Calculated distance to the site's neighbours and maximum gap near the Fermi level for 10 point defects in crystals that contain germanium. Method: PBEsol. Code: VASP 6.6.1.

\begin{tabular}{lrrrr}
\hline
crystal & crystal structure & defect & mean distance to neighbours (Å) & max. gap near the Fermi level (eV) \\
\hline
GeO2 & I4\_1/amd & Ga-doped, cell of 30 atoms & 1.955 & 2.434 \\
GeAsSe & – & Ga-doped, sheet, cell of 24 atoms & 2.452 & 1.749 \\
Ge3N4 & I-43d & 8.33\% In & 2.079 & 1.586 \\
SiGe2SnO8 & C2/m & 6.25\% Cl & 2.373 & 1.499 \\
Ge2SiN4 & P2\_1/m & Bi-doped, cell of 28 atoms & 2.125 & 0.956 \\
Zn4GeSnO8 & F-43m & Al-doped, cell of 28 atoms & 1.947 & 0.701 \\
Ga2CdGeN4 & I-4 & Hg-doped, +1.5\% biaxial strain in the (001) plane, cell of 32 atoms & 2.243 & 0.701 \\
GeSb2Te3Se & – & As-doped, sheet, cell of 28 atoms & 2.723 & 0.332 \\
Si11Ge & P-4m2 & 4.55\% B & 2.065 & 0.259 \\
Si9Ge & I-4m2 & 5.56\% Ga & 2.394 & 0.255 \\
\hline
\end{tabular}

In this table, distance to the site's neighbours does not track maximum gap near the Fermi level in any visible way. The maximum gap near the Fermi level of Ga-doped GeO2 is the largest here, 2.434 eV. That of Si9Ge with 5.56% Ga is the smallest, 0.255 eV. Of these crystals, 3 contain oxygen. Their maximum gaps near the Fermi level average 1.545 eV, against 0.834 eV for the others.